Calculated values of shear modulus and Poisson's ratio are tabulated for 7 crystals that contain sulfur. The method is PET-OMat-S+D3(BJ) and the program UPET. The mean atomic mass is not a calculated result. It follows from the formula.

| crystal | structure | shear modulus (GPa) | mean atomic mass (u) | Poisson's ratio |
|---|---|---|---|---|
| Ca2Mg4Se3S3 | P2/c | 46 | 42.54 | 0.2216 |
| TiSn2S6 | P-3m1 | 19 | 53.07 | 0.2788 |
| VReMo2S8 | Imm2 | 38 | 57.13 | 0.2237 |
| Zr3HfSi4S4 | I4mm | 102 | 57.73 | 0.1930 |
| ZrHf3Si4S4 | I4mm | 103 | 72.27 | 0.2049 |
| W2Mo2Te3S5 | Cm | 26 | 91.89 | 0.2638 |
| W2TeS3 | Imm2 | 35 | 98.58 | 0.2294 |

Of all the entries, TiSn2S6 has the highest Poisson's ratio, at 0.2788. The lowest is that of Zr3HfSi4S4, at 0.1930. The Poisson's ratio tends to fall as the shear modulus rises. ZrHf3Si4S4 and Zr3HfSi4S4 go against this: ZrHf3Si4S4 has the higher shear modulus (103 GPa against 102 GPa), yet its Poisson's ratio is higher (0.2049 against 0.1930).